The table lists maximum gap near the Fermi level, distance to the site's neighbours and change in volume per atom for 8 point defects in crystals that contain indium. All values were calculated with PBEsol in VASP 6.6.1.

```
crystal     crystal structure                      defect  max. gap near the Fermi level (eV)  mean distance to neighbours (Å)  change in volume (%)
ScAl2InO6                  R3  Pb-doped, cell of 40 atoms                               1.906                           2.2639                 6.132
GaInO3                    R3c  Cd-doped, cell of 40 atoms                               1.520                           2.2588                 0.250
ScIn3O6                    R3  Sn-doped, cell of 40 atoms                               1.690                           2.1156                 1.156
In5AgSe8                P-42m  Zn-doped, cell of 28 atoms                               0.460                           2.4724                -1.831
AlIn3As2P2               Pmm2                    8.33% Hg                               0.431                           2.5673                -0.218
ZnIn4CdO8               F-43m  Sn-doped, cell of 28 atoms                               0.855                           2.1187                 0.928
AlInCu2O4               P-6m2                     4.17% N                               0.251                           1.9231                 0.322
GaInP2                    R3m  Sn-doped, cell of 32 atoms                               0.654                           2.5323                 0.844
```

Sorting by change in volume per atom brings out a trend. A larger change in volume per atom generally means a larger maximum gap near the Fermi level. Against the trend, AlInCu2O4 with 4.17% N has a larger change in volume per atom than Zn-doped In5AgSe8, 0.322 % against -1.831 %, and a maximum gap near the Fermi level that is smaller, 0.251 eV against 0.460 eV.

Averaged over the 5 crystals that contain oxygen, the change in volume per atom comes to 1.758 %. Over the others it comes to -0.402 %. 6.132 % for Pb-doped ScAl2InO6 is the largest change in volume per atom listed. The smallest is -1.831 %, for Zn-doped In5AgSe8.